The work function and density of states near the Fermi level of 9 films that contain titanium were calculated with HSE06 in the unnamed code and are listed below. The geometries used here come from a relaxation with r2SCAN.

```
crystal          crystal structure    film  work function (eV)  DOS within 0.2 eV of the Fermi level (states/eV per atom)
Ti2Pd(101)                  I4/mmm   8.8 Å               3.205                                                        0.7
Ti5Ru4W(110)                P4/mmm   8.6 Å               4.658                                                        0.6
Ti3Al2Mo(10-10)              P-3m1   7.7 Å               3.998                                                        0.5
Ti2GaC(11-20)             P6_3/mmc   4.6 Å               3.636                                                        0.4
TiSi2(110)                    Fddd   8.2 Å               3.929                                                        0.4
TiAlCu2(110)               Heusler   8.4 Å               4.623                                                        0.4
TiTa2Si2(100)               P4/mbm  13.2 Å               4.253                                                        0.4
TiSe(11-20)              NiAs type   6.7 Å               3.940                                                        0.4
Ti2AlO5(001)                  Cmcm  19.3 Å               3.290                                                        0.3
```

In this table, density of states near the Fermi level and work function show no clear relation. The largest work function belongs to Ti5Ru4W(110), at 4.658 eV. The smallest belongs to Ti2Pd(101), at 3.205 eV.